## Calculated ionisation energy, electron affinity and band gap of films with (11-20) faces

Calculations with HSE06 in the unnamed code gave the ionisation energy, electron affinity and band gap shown here for 6 films with (11-20) faces. Structures: relaxed with r2SCAN prior to the calculations reported here.

| crystal | crystal structure | film | ionisation energy (eV) | electron affinity (eV) | band gap (eV) |
|---|---|---|---|---|---|
| NaCoO2(11-20) | R-3m | 10.1 Å | 4.883 | 2.36 | 2.53 |
| MnNiF6(11-20) | R-3 | 4.9 Å | 9.861 | 7.62 | 2.24 |
| Ga2InB2Sb5(11-20) | R3m | 8.2 Å | 4.862 | 4.12 | 0.74 |
| Si2GeSn(11-20) | R3m | 8.3 Å, H-capped | 4.922 | 3.12 | 1.81 |
| KYS2(11-20) | R-3m | 10.1 Å | 5.036 | 2.00 | 3.04 |
| GaAlN2(11-20) | R3m | 7.8 Å | 6.253 | 3.11 | 3.14 |

The largest band gap in the table belongs to GaAlN2(11-20) (3.14 eV), the smallest band gap to Ga2InB2Sb5(11-20) (0.74 eV). A larger electron affinity mostly goes with a smaller band gap in this set. An exception is MnNiF6(11-20): its electron affinity is larger than that of Ga2InB2Sb5(11-20) (7.62 eV against 4.12 eV), but its band gap is larger (2.24 eV against 0.74 eV). Si2GeSn(11-20) and GaAlN2(11-20) have nearly the same electron affinity (3.12 eV and 3.11 eV), but their band gap differs clearly: 1.81 eV and 3.14 eV.